**The density and lattice parameter a of crystals of space group I4/m**

I ran GFN1-xTB calculations in tblite for 6 crystals of space group I4/m, and the table below gives the density and lattice parameter a that came out of them. The column with the mean atomic mass needs no calculation, as it is fixed by the formula.

| crystal | density (g/cm³) | mean atomic mass (u) | a (Å) |
|---|---|---|---|
| Nb5Se4 | 7.985 | 87 | 9.73 |
| Nb5S4 | 6.265 | 66 | 9.70 |
| Ti5CN4 | 5.464 | 31 | 6.67 |
| ZrTi4N5 | 6.280 | 35 | 6.65 |
| Ti4O5 | 5.032 | 30 | 6.62 |
| V5CN4 | 6.407 | 32 | 6.42 |

The lattice parameter a ranges from 6.42 Å for V5CN4 up to 9.73 Å for Nb5Se4. The lattice parameter a and the mean atomic mass broadly go together here, so that a larger lattice parameter a usually comes with a higher mean atomic mass.

Ti5CN4 and ZrTi4N5 go against the trend. With a lattice parameter a of 6.67 Å, Ti5CN4 lies above ZrTi4N5 at 6.65 Å, while its mean atomic mass is lower, at 31 u against 35 u. If you separate out the 3 crystals that contain nitrogen, their mean lattice parameter a is 6.58 Å, against 8.68 Å for the remaining ones.